Table of calculated bulk modulus, density and volume per atom for crystals with the antifluorite structure

The table below lists the bulk modulus, density and volume per atom of 18 crystals with the antifluorite structure, calculated with r2SCAN in VASP.

```
crystal  bulk modulus (GPa)  density (g/cm³)  volume per atom (Å³)
Ca2Si                    39            1.952                  30.7
Al2Pd                   121            5.187                  17.1
Al2Ru                   137            5.223                  16.4
Rh2As                   211           10.093                  15.4
Ga2Pd                   111            7.868                  17.3
Al2Cu                   107            4.145                  15.7
Pd2Si                   176            8.681                  15.4
Rh2Sb                   177           10.100                  18.0
In2Pd                    90            8.502                  21.9
Mg2Ni                    58            3.168                  18.7
In2Au                    69            9.980                  23.7
Cu2Ge                   113            7.454                  14.8
Mg2Cu                    49            3.081                  20.2
Rh2Bi                   148           11.759                  19.5
Ir2P                    303           16.078                  14.3
Be2Ge                    97            3.911                  12.8
Mg2Pd                    62            4.193                  20.5
Cu2Se                    93            7.094                  16.1
```

A higher bulk modulus mostly goes together with a higher density in this table. The tendency does not hold for Al2Pd and In2Au: with 121 GPa the bulk modulus of Al2Pd is higher than the 69 GPa of In2Au, while the density of Al2Pd, 5.187 g/cm³, is lower than that of In2Au, 9.980 g/cm³. The mean bulk modulus is 56 GPa for the 3 crystals that contain magnesium and 133 GPa for all other crystals in the table.